Defect formation energy and density of states near the Fermi level for a set of point defects in crystals that contain tungsten

Listed below are the defect formation energy and density of states near the Fermi level of 16 point defects in crystals that contain tungsten, as calculated in VASP with PBE.

```json
[
  {"crystal": "TiCuW", "crystal structure": "P3m1", "defect": "Ti-on-W antisite, cell of 27 atoms", "defect formation energy (eV)": -0.4, "DOS within 0.4 eV of the Fermi level (states/eV per atom)": 1.15},
  {"crystal": "TaNb2AlW4", "crystal structure": "P4/mmm", "defect": "Ta-on-W antisite, cell of 32 atoms", "defect formation energy (eV)": -0.2, "DOS within 0.4 eV of the Fermi level (states/eV per atom)": 0.87},
  {"crystal": "Ir3WO8", "crystal structure": "Immm", "defect": "Ir vacancy (site 1 of 2), cell of 23 atoms", "defect formation energy (eV)": 1.2, "DOS within 0.4 eV of the Fermi level (states/eV per atom)": 0.58},
  {"crystal": "W2B", "crystal structure": "I4/mcm", "defect": "N interstitial, −2% biaxial strain in the (001) plane, cell of 25 atoms", "defect formation energy (eV)": 2.7, "DOS within 0.4 eV of the Fermi level (states/eV per atom)": 0.52},
  {"crystal": "RuWN2", "crystal structure": "P3m1", "defect": "C interstitial, cell of 33 atoms", "defect formation energy (eV)": 5.1, "DOS within 0.4 eV of the Fermi level (states/eV per atom)": 0.48},
  {"crystal": "TaW2", "crystal structure": "Fmmm", "defect": "W-on-Ta antisite, −1.2% biaxial strain in the (001) plane, cell of 36 atoms", "defect formation energy (eV)": -0.1, "DOS within 0.4 eV of the Fermi level (states/eV per atom)": 0.46},
  {"crystal": "W4MoN5", "crystal structure": "P-6m2", "defect": "N vacancy (site 2 of 3), cell of 39 atoms", "defect formation energy (eV)": -0.6, "DOS within 0.4 eV of the Fermi level (states/eV per atom)": 0.45},
  {"crystal": "Nb3WSi8", "crystal structure": "Immm", "defect": "Si vacancy (site 3 of 3), cell of 35 atoms", "defect formation energy (eV)": 3.1, "DOS within 0.4 eV of the Fermi level (states/eV per atom)": 0.38},
  {"crystal": "TaW2MoN4", "crystal structure": "P3m1", "defect": "W-on-Mo antisite, cell of 32 atoms", "defect formation energy (eV)": 0.3, "DOS within 0.4 eV of the Fermi level (states/eV per atom)": 0.34},
  {"crystal": "WMoN2", "crystal structure": "P3m1", "defect": "Mo vacancy (site 1 of 2), −2% biaxial strain in the (0001) plane, cell of 31 atoms", "defect formation energy (eV)": 0.1, "DOS within 0.4 eV of the Fermi level (states/eV per atom)": 0.34},
  {"crystal": "NbW2CN2", "crystal structure": "P3m1", "defect": "W vacancy (next to 3 C and 3 N), cell of 23 atoms", "defect formation energy (eV)": 2.6, "DOS within 0.4 eV of the Fermi level (states/eV per atom)": 0.32},
  {"crystal": "TiTaWC3", "crystal structure": "Amm2", "defect": "Ti vacancy (site 1 of 2), cell of 23 atoms", "defect formation energy (eV)": 4.7, "DOS within 0.4 eV of the Fermi level (states/eV per atom)": 0.29},
  {"crystal": "WC", "crystal structure": "WC type", "defect": "W vacancy, +0.5% biaxial strain in the (0001) plane, cell of 35 atoms", "defect formation energy (eV)": 6.3, "DOS within 0.4 eV of the Fermi level (states/eV per atom)": 0.26},
  {"crystal": "TaWN2", "crystal structure": "Imm2", "defect": "Ta vacancy, cell of 31 atoms", "defect formation energy (eV)": 0.3, "DOS within 0.4 eV of the Fermi level (states/eV per atom)": 0.26},
  {"crystal": "NbAl10W", "crystal structure": "P312", "defect": "Nb-on-Al antisite (site 1 of 5), cell of 36 atoms", "defect formation energy (eV)": -0.8, "DOS within 0.4 eV of the Fermi level (states/eV per atom)": 0.25},
  {"crystal": "W2Si3Ge", "crystal structure": "Amm2", "defect": "Ge-on-Si antisite (next to 3 Ge, 2 Si and 5 W), cell of 36 atoms", "defect formation energy (eV)": 0.7, "DOS within 0.4 eV of the Fermi level (states/eV per atom)": 0.18}
]
```

The highest density of states near the Fermi level in the table belongs to the Ti-on-W antisite in TiCuW, at 1.15 states/eV per atom, while the lowest is that of the Ge-on-Si antisite in W2Si3Ge, at 0.18 states/eV per atom. No clear connection between the density of states near the Fermi level and the defect formation energy can be discerned in these data.